**Crystals of space group Fm-3m, calculated volume per atom and net spin moment per atom**

Calculated values (PBEsol, GPAW) of the volume per atom and net spin moment per atom for 9 crystals of space group Fm-3m follow.

```
crystal,volume per atom (Å³),net moment per atom (μB)
Cs2CoAgF6,16.423,0.354
BaSrRu2O6,12.282,0.305
Ba2CoMoO6,12.821,0.300
Ba2LuRuO6,13.991,0.290
HfTiF6,16.858,0.250
HfTiBr6,34.722,0.247
HfTiCl6,28.894,0.245
VInTl2F6,17.602,0.200
Cs2IrCl6,28.717,0.111
```

Of all entries, Cs2CoAgF6 has the largest net spin moment per atom, at 0.354 μB, and Cs2IrCl6 the smallest, at 0.111 μB. As a rule, a larger net spin moment per atom goes with a smaller volume per atom, though not in every case. The tendency fails for Cs2CoAgF6 and Ba2CoMoO6. Although Cs2CoAgF6 has the larger net spin moment per atom (0.354 μB against 0.300 μB), its volume per atom is larger (16.423 Å³ against 12.821 Å³). HfTiBr6 has a larger net spin moment per atom than VInTl2F6 (0.247 μB against 0.200 μB), yet a larger volume per atom (34.722 Å³ against 17.602 Å³). This pair is a further exception. Going down the group gives no monotonic change in net spin moment per atom: HfTiF6 0.250 μB, HfTiCl6 0.245 μB, HfTiBr6 0.247 μB.